### Crystals that contain bromine: mean nearest-neighbour distance and bulk modulus

The table below lists the mean nearest-neighbour distance and bulk modulus of 18 crystals that contain bromine, all calculated with PBEsol in SIESTA 5.4.2.

```
crystal             structure  mean nearest-neighbour distance (Å)  bulk modulus (GPa)
CsBr                CsCl type                                 3.66                  18
CsBr                rock salt                                 3.54                  18
CsKBr2                  P-3m1                                 3.37                  15
Ba2PBr                   R-3m                                 3.23                  32
RbPbBr3      cubic perovskite                                 3.18                  23
KPbBr3       cubic perovskite                                 3.18                  23
K3AgBr4                 Pm-3m                                 3.15                  22
La2Br3Cl3                 P-6                                 3.00                  35
CsCdBr3      cubic perovskite                                 2.95                  35
KAg3Br4                 Pm-3m                                 2.94                  39
RbAg3IBrCl2            P4/mmm                                 2.91                  34
Na2BrCl                P4/mmm                                 2.89                  24
Ca2PBr                   R-3m                                 2.89                  38
Ag2BrCl                  R-3m                                 2.77                  54
Cu4IBr3                 P-43m                                 2.47                  48
Bi4PBrO4                 C2/m                                 2.45                  68
Li4BrN                   R-3m                                 2.12                  41
Li6BrClO2              P4/mmm                                 2.11                  55
```

As a rule, a higher bulk modulus goes along with a smaller mean nearest-neighbour distance in this table, though it doesn't hold for every pair. It doesn't hold for La2Br3Cl3 and Na2BrCl. With 35 GPa against 24 GPa, La2Br3Cl3 has the higher bulk modulus of the two, yet its mean nearest-neighbour distance (3.00 Å) is larger than that of Na2BrCl (2.89 Å). Ba2PBr and K3AgBr4 are another exception: Ba2PBr has the higher bulk modulus (32 GPa against 22 GPa), but its mean nearest-neighbour distance is larger (3.23 Å against 3.15 Å).